### Calculated density, electron–phonon coupling constant and c-axis phonon-limited resistivity at 300 K of crystals of space group P-3m1 that contain carbon

Calculations with r2SCAN in the unnamed code gave the density, electron–phonon coupling constant and c-axis phonon-limited resistivity at 300 K listed here for 9 crystals of space group P-3m1 that contain carbon.

```
crystal	density (g/cm³)	electron–phonon coupling λ	c-axis phonon-limited resistivity at 300 K (μΩ cm)
TiMoC2	6.532	0.9	89
VWC2	10.802	0.7	30
HfNb2C3	9.524	0.7	31
ZrTa2C3	11.590	0.7	20
TiTa2C3	11.415	0.7	18
Ti3C2	4.612	0.6	95
WMoC2	12.039	0.5	29
Zr3C2N	6.761	0.3	18
Hf3C2N	12.987	0.3	15
```

At 12.987 g/cm³, the density of Hf3C2N is the highest in the table. The lowest is that of Ti3C2, at 4.612 g/cm³. Across the table, the density tends to be lower in crystals whose c-axis phonon-limited resistivity at 300 K is higher. Compare WMoC2 and Zr3C2N: the c-axis phonon-limited resistivity at 300 K is 29 μΩ cm for WMoC2 and 18 μΩ cm for Zr3C2N, while the density is 12.039 g/cm³ and 6.761 g/cm³. So the crystal with the higher c-axis phonon-limited resistivity at 300 K here has the higher density. Splitting the table gives a mean density of 7.520 g/cm³ for the 3 crystals that contain titanium and 10.617 g/cm³ for all others.